Properties of crystals that contain selenium: minimum direct gaps

Listed here are minimum direct gaps for 18 crystals that contain selenium. The values were obtained from calculations with r2SCAN in VASP 6.6.1. Structural relaxation had been carried out separately, with PBEsol, prior to these calculations. The mean atomic mass is derived from the chemical formula rather than from the calculations.

| crystal | mean atomic mass (u) | minimum direct gap (eV) |
|---|---|---|
| LuSeF (R-3m) | 91 | 3.0 |
| Mg2Zn3SeS4 (R3m) | 45 | 2.4 |
| Zn2SeS (P-4m2) | 60 | 2.2 |
| Ca2TeSeO6 (Pm) | 38 | 2.2 |
| AlAgSeS (Cc) | 61 | 2.1 |
| CsLiSe2 (P6_3/mmc) | 74 | 1.8 |
| ScCuSe2 (I-42d) | 67 | 1.5 |
| Zn4CdSe5 (R3m) | 77 | 1.4 |
| AlGaIn2Se6 (Cm) | 80 | 1.3 |
| MnSe (NiAs type) | 67 | 1.2 |
| GaSbSe3 (Cc) | 86 | 1.1 |
| Zn6Te3SeS2 (P31m) | 77 | 0.9 |
| NbSe2F (P2_12_12_1) | 67 | 0.7 |
| Cd4HgTe3Se2 (Imm2) | 119 | 0.6 |
| Cd3TeSe2 (P3m1) | 104 | 0.6 |
| PbSe (rock salt) | 143 | 0.5 |
| Sn2SeS (Pmc2_1) | 87 | 0.5 |
| Cd3Hg2SeS4 (R3m) | 95 | 0.3 |

The largest minimum direct gap in the table is found for LuSeF (3.0 eV), the smallest for Cd3Hg2SeS4 (0.3 eV). Crystals with a larger minimum direct gap mostly have a lower mean atomic mass. One exception is given by LuSeF and MnSe, with values of minimum direct gap of 3.0 eV and 1.2 eV and values of mean atomic mass of 91 u and 67 u. Here the crystal with the larger minimum direct gap, LuSeF, has the higher mean atomic mass. Averaged over the 4 crystals that contain cadmium, the minimum direct gap is 0.7 eV. The remaining crystals average 1.5 eV.